**Overview of Fermi velocity and density of states near the Fermi level in crystals that contain palladium**

GPAW 26.7.0 calculations at the LDA level provide the Fermi velocity and density of states near the Fermi level listed here for 7 crystals that contain palladium. Relaxation of the structures had been done with r2SCAN in advance. Unlike the other columns, the mean atomic mass comes directly from the formula.

```
crystal	structure	mean Fermi velocity (×10⁵ m/s)	mean atomic mass (u)	DOS within 0.2 eV of the Fermi level (states/eV per atom)
PdTeSe	P3m1	5.9	104.33	0.44
PdPtSi	I-4m2	6.5	109.86	0.46
InAu2Pd	P3m1	7.4	153.79	0.38
FePd3	Cu3Au type	2.7	93.78	1.02
ZnPdO2	R-3m	3.8	50.95	0.68
Al2Pd	antifluorite	10.5	53.46	0.39
InAuPd2	P4/mmm	6.1	131.16	0.19
```

Density of states near the Fermi level ranges from 0.19 states/eV per atom for InAuPd2 to 1.02 states/eV per atom for FePd3. Density of states near the Fermi level and Fermi velocity tend to move in opposite directions here: a higher Fermi velocity mostly comes with a lower density of states near the Fermi level. Against the tendency, Al2Pd has a higher Fermi velocity than InAuPd2 (10.5 ×10⁵ m/s against 6.1 ×10⁵ m/s) and still a density of states near the Fermi level that is higher, 0.39 states/eV per atom against 0.19 states/eV per atom.